The following table holds the Fermi velocity and density of states near the Fermi level of 18 crystals of three elements. All values come from calculations with r2SCAN+rVV10 in VASP. The crystal structures stem from an earlier relaxation with PBE.

```
crystal            mean Fermi velocity (×10⁵ m/s)  DOS within 0.2 eV of the Fermi level (states/eV per atom)
InCuAg (P3m1)                               11.52                                                       0.25
In2SbAs (P-4m2)                             10.30                                                       0.40
NiPtSn2 (P-3m1)                              8.49                                                       0.43
In2SbP (R-3m)                                8.03                                                       0.45
NiAgSn2 (P-3m1)                              7.99                                                       0.41
TaNbSi2 (Amm2)                               7.32                                                       0.35
In2SbN (R-3m)                                7.24                                                       0.39
In2TeS (R-3m)                                6.79                                                       0.50
TiTaSi2 (Cmmm)                               5.07                                                       0.47
InCuO2 (P4mm)                                5.03                                                       0.36
Hg2AsF (R3m)                                 4.88                                                       0.22
PtWGe (I4mm)                                 4.34                                                       0.53
HfTiGe2 (Cmmm)                               4.24                                                       0.42
NbSiC2 (R3m)                                 3.41                                                       0.44
TiCu2Au (F-43m)                              3.38                                                       0.79
Co2NiIr (R-3m)                               3.13                                                       1.10
Ni2PdPt (I4/mmm)                             3.05                                                       1.17
Zr2HfGa (Heusler)                            2.54                                                       1.32
```

Zr2HfGa gives the highest density of states near the Fermi level, 1.32 states/eV per atom. At the other end, Hg2AsF gives 0.22 states/eV per atom. The table shows a tendency for the Fermi velocity to decrease as the density of states near the Fermi level increases.

A case that does not fit is the comparison of NiPtSn2 (density of states near the Fermi level 0.43 states/eV per atom, Fermi velocity 8.49 ×10⁵ m/s) with Hg2AsF (density of states near the Fermi level 0.22 states/eV per atom, Fermi velocity 4.88 ×10⁵ m/s), where the higher density of states near the Fermi level is accompanied by a higher Fermi velocity. In2SbP and InCuO2 contradict the tendency too. The density of states near the Fermi level is 0.45 states/eV per atom for In2SbP and 0.36 states/eV per atom for InCuO2, so In2SbP has the higher density of states near the Fermi level, yet the Fermi velocity of In2SbP, at 8.03 ×10⁵ m/s, is higher than the value of 5.03 ×10⁵ m/s for InCuO2.